Computed lattice parameter c and lattice parameter b across crystals of space group P-1 that contain fluorine

This table brings together the lattice parameter c and lattice parameter b of 8 crystals of space group P-1 that contain fluorine. The numbers come from calculations with rVV10 in VASP 6.6.1.

| crystal | c (Å) | b (Å) |
|---|---|---|
| PbH22C16Br6N2F2 | 11.0983 | 8.147 |
| SnH22C16Br6N2F2 | 11.0050 | 8.081 |
| SiH22C16Br6N2F2 | 10.7986 | 8.026 |
| H6C14SN2OF2 | 11.5443 | 7.797 |
| PTeH2C8F3 | 16.1206 | 6.162 |
| PH2SeC8F3 | 16.1228 | 6.118 |
| PH2C8SF3 | 16.0611 | 6.075 |
| PH2C8OF3 | 15.7810 | 6.041 |

At the top of the range, the lattice parameter b of PbH22C16Br6N2F2 is largest, at 8.147 Å. At the bottom sits PH2C8OF3, with 6.041 Å. The lattice parameter c and the lattice parameter b pull in opposite directions. A larger lattice parameter c usually means a smaller lattice parameter b.

Compare PbH22C16Br6N2F2 with SiH22C16Br6N2F2: the lattice parameter c is larger for PbH22C16Br6N2F2 (11.0983 Å against 10.7986 Å), while the lattice parameter b is larger (8.147 Å against 8.026 Å). Of all the crystals, 4 contain phosphorus. Their mean lattice parameter b is 6.099 Å, against 8.013 Å for the remaining ones.

Calculations like these don't tell us whether all of these crystals can actually be made, and some of them exist only on paper.